Calculated values of volume per atom and Young's modulus across crystals that contain indium

The table lists the volume per atom and Young's modulus of 15 crystals that contain indium. We calculate all values with r2SCAN in the unnamed code.

```
crystal,volume per atom (Å³),Young's modulus (GPa)
AgInTe2 (P-4m2),34.04,38
InBi (Pmmn),29.87,41
La3In (Cu3Au type),32.65,49
GaInSe3 (P6_3/mmc),24.89,57
In6Sb3As2P (P3m1),31.31,64
AlIn2Sb3 (Imm2),33.13,65
AlInBSb3 (Imm2),27.18,83
GaInAs2 (P3m1),25.61,88
AlIn3P3N (P3m1),21.72,99
In2Pt (I4/mcm),20.49,99
Th2InH4 (I4/mcm),14.19,158
AlIn3N4 (Pm),14.15,179
Ba2InOsO6 (Fm-3m),13.97,220
AlIn3N4 (R-3m),11.52,290
Al2GaIn3N6 (C2/m),10.61,324
```

AgInTe2 has the largest volume per atom in the table (34.04 Å³), and Al2GaIn3N6 has the smallest volume per atom (10.61 Å³). The volume per atom and the Young's modulus run in opposite directions: where the volume per atom is larger, the Young's modulus is usually lower. The trend does not hold for AlIn2Sb3 and InBi. Although the volume per atom of AlIn2Sb3 is larger (33.13 Å³ against 29.87 Å³), its Young's modulus is higher (65 GPa against 41 GPa).